# Computed volume per atom and maximum zone-centre phonon frequency without LO shift for crystals of three elements

The table below lists the volume per atom and maximum zone-centre phonon frequency without LO shift of 6 crystals of three elements, calculated with r2SCAN in VASP 6.6.1. The mean atomic mass requires no calculation. It is obtained from the formula of each crystal.

```
crystal                mean atomic mass (u)  volume per atom (Å³)  max. phonon at Γ, no LO shift (cm⁻¹)
ScAl5N6 (P-4m2)                          22                11.039                                855.94
RbNaSe (half-Heusler)                    62                35.839                                126.22
Ga4SbAs3 (P-43m)                         78                24.223                                254.67
Sn2PbTe3 (P-3m1)                        138                33.172                                130.85
AgHgO (P4/mmm)                          108                18.073                                489.04
AlGaCo2 (Heusler)                        54                11.344                                348.29
```

The volume per atom ranges from 11.039 Å³ for ScAl5N6 to 35.839 Å³ for RbNaSe. Crystals with a higher maximum zone-centre phonon frequency without LO shift tend to have a smaller volume per atom, although the relation is not strict. Compared with AlGaCo2, AgHgO has the higher maximum zone-centre phonon frequency without LO shift (489.04 cm⁻¹ against 348.29 cm⁻¹) and nevertheless the larger volume per atom (18.073 Å³ against 11.344 Å³), contrary to the tendency.